**Calculated volume per atom and minimum direct gap of crystals of space group P2_1/c**

We calculated the volume per atom and minimum direct gap of 13 crystals of space group P2_1/c with r2SCAN+D3(BJ), using the unnamed plane-wave code, and the results are listed below. We list the mean atomic mass for reference. It is obtained from the formula alone.

```json
[
  {"crystal": "C5Cl4", "volume per atom (Å³)": 18.07, "mean atomic mass (u)": 22.4, "minimum direct gap (eV)": 2.32},
  {"crystal": "ZnH6C2", "volume per atom (Å³)": 9.26, "mean atomic mass (u)": 10.6, "minimum direct gap (eV)": 4.87},
  {"crystal": "HgH6C2", "volume per atom (Å³)": 10.48, "mean atomic mass (u)": 25.6, "minimum direct gap (eV)": 4.60},
  {"crystal": "SiS2", "volume per atom (Å³)": 22.82, "mean atomic mass (u)": 30.7, "minimum direct gap (eV)": 3.62},
  {"crystal": "ZnSi2H6", "volume per atom (Å³)": 12.65, "mean atomic mass (u)": 14.2, "minimum direct gap (eV)": 3.16},
  {"crystal": "SiTe2", "volume per atom (Å³)": 33.69, "mean atomic mass (u)": 94.4, "minimum direct gap (eV)": 1.48},
  {"crystal": "H2C4NO", "volume per atom (Å³)": 10.53, "mean atomic mass (u)": 10.0, "minimum direct gap (eV)": 3.32},
  {"crystal": "H3C5", "volume per atom (Å³)": 9.05, "mean atomic mass (u)": 7.9, "minimum direct gap (eV)": 2.66},
  {"crystal": "H3CF", "volume per atom (Å³)": 8.86, "mean atomic mass (u)": 6.8, "minimum direct gap (eV)": 7.80},
  {"crystal": "CdH6C2", "volume per atom (Å³)": 10.01, "mean atomic mass (u)": 15.8, "minimum direct gap (eV)": 4.20},
  {"crystal": "ZrSe2", "volume per atom (Å³)": 23.23, "mean atomic mass (u)": 83.1, "minimum direct gap (eV)": 1.01},
  {"crystal": "H2C3S2", "volume per atom (Å³)": 13.55, "mean atomic mass (u)": 14.6, "minimum direct gap (eV)": 1.42},
  {"crystal": "CaH6C2", "volume per atom (Å³)": 8.98, "mean atomic mass (u)": 7.8, "minimum direct gap (eV)": 3.67}
]
```

Crystals with a higher mean atomic mass tend to have a larger volume per atom as well, though not in every case. Not every pair follows this. For HgH6C2 the mean atomic mass is 25.6 u and the volume per atom is 10.48 Å³. For H2C3S2 they are 14.6 u and 13.55 Å³. So the higher mean atomic mass here comes with the smaller volume per atom. The volume per atom ranges from 8.86 Å³ for H3CF up to 33.69 Å³ for SiTe2. Here is a clean group trend in volume per atom, increasing at every step: ZnH6C2 9.26 Å³, CdH6C2 10.01 Å³, HgH6C2 10.48 Å³. Taking only the 9 crystals that contain hydrogen, the mean volume per atom comes to 10.37 Å³. The rest of the table gives 24.45 Å³.